For this exercise we took 10 crystals that contain oxygen and calculated their volume per atom and formation energy with SevenNet-0, using SevenNet 0.13.0. The results are in the table.

\begin{tabular}{lrrr}
\hline
crystal & structure & volume per atom (Å³) & formation energy (eV/atom) \\
\hline
ZnSO4 & F-43m & 20.15 & -1.40 \\
TiSi3O8 & P3m1 & 19.01 & -2.88 \\
LaTaO4 & C2/m & 16.97 & -3.20 \\
GeO2 & C222\_1 & 16.94 & -1.64 \\
BaNbO3 & cubic perovskite & 14.35 & -2.81 \\
YScO3 & R32 & 13.45 & -3.54 \\
CaZrTiPbO6 & F-43m & 13.35 & -2.73 \\
MgIn2O4 & I4/mmm & 12.19 & -1.49 \\
CaMgO2 & Fd-3m & 11.91 & -2.77 \\
Al3InO6 & Pm & 11.15 & -2.46 \\
\hline
\end{tabular}

In this set of crystals, the volume per atom told us little about the formation energy. We saw no clear pattern between them. Two crystals with nearly equal volume per atom were LaTaO4 and GeO2 (16.97 Å³ and 16.94 Å³). Even so, the formation energy of LaTaO4 was -3.20 eV/atom and that of GeO2 was -1.64 eV/atom.